For 15 crystals of space group P4/mmm, the maximum zone-centre phonon frequency without LO shift, elastic constant C44 and bulk modulus were calculated with PET-OMAD-S, using UPET. The results are given in the following table.

| crystal | max. phonon at Γ, no LO shift (cm⁻¹) | C44 (GPa) | bulk modulus (GPa) |
|---|---|---|---|
| ZrTaC2 | 636.22 | 126 | 261.8 |
| ZrTaAl2 | 307.08 | 117 | 131.7 |
| HfNb2N3 | 628.31 | 107 | 278.3 |
| TaRh | 193.19 | 96 | 234.7 |
| Sc2ZnGa | 274.28 | 75 | 79.8 |
| TiTaW2Mo4 | 277.69 | 67 | 238.1 |
| TaNbRu2 | 214.85 | 67 | 236.4 |
| Ta5W4Mo | 218.95 | 56 | 229.2 |
| InAg6Au | 163.83 | 45 | 112.1 |
| TaNbMo2 | 243.85 | 41 | 208.3 |
| CaTl2Sn | 160.29 | 19 | 40.8 |
| YMo4N5 | 772.98 | 14 | 126.7 |
| La6MgGa | 180.57 | 14 | 34.8 |
| Cs2CuSbBr6 | 150.24 | 10 | 26.5 |
| Cs2AuPCl6 | 280.40 | 9 | 29.6 |

On the whole, the bulk modulus increased with the elastic constant C44, so that crystals with a higher elastic constant C44 mostly had a higher bulk modulus. An exception to this tendency was ZrTaAl2: its elastic constant C44 was higher than that of TiTaW2Mo4 (117 GPa against 67 GPa), yet its bulk modulus was lower (131.7 GPa against 238.1 GPa).

Calculations of this kind did not establish whether all of these crystals could be made, and some of them existed only on paper.